### Mean nearest-neighbour distance and Debye temperature of crystals that contain cadmium

This entry lists 6 crystals that contain cadmium together with their mean nearest-neighbour distance and Debye temperature, which I obtained from PET-OMat-S calculations in UPET 0.3.1.

```
crystal     structure  mean nearest-neighbour distance (Å)  elastic Debye temperature (K)
Cd2SnTe2Se      P-3m1                                3.013                          192.6
Cd3HgSe2S2         Pm                                2.605                          182.8
In2CdS4        spinel                                2.595                          250.4
Ga2CdSiAs4      I-42m                                2.453                          295.0
Zn5CdSeS5        P3m1                                2.382                          307.9
CdCuO2          P-4m2                                2.043                          301.4
```

I see the mean nearest-neighbour distance and the Debye temperature moving in opposite directions in most cases: a crystal with a larger mean nearest-neighbour distance usually has a lower Debye temperature. Cd2SnTe2Se does not fit this: its mean nearest-neighbour distance is larger than that of Cd3HgSe2S2 (3.013 Å against 2.605 Å), yet its Debye temperature is higher (192.6 K against 182.8 K).

The mean nearest-neighbour distance ranges from 2.043 Å for CdCuO2 to 3.013 Å for Cd2SnTe2Se. A similar mean nearest-neighbour distance does not mean a similar Debye temperature here: Cd3HgSe2S2 has 2.605 Å and 182.8 K, In2CdS4 has 2.595 Å and 250.4 K.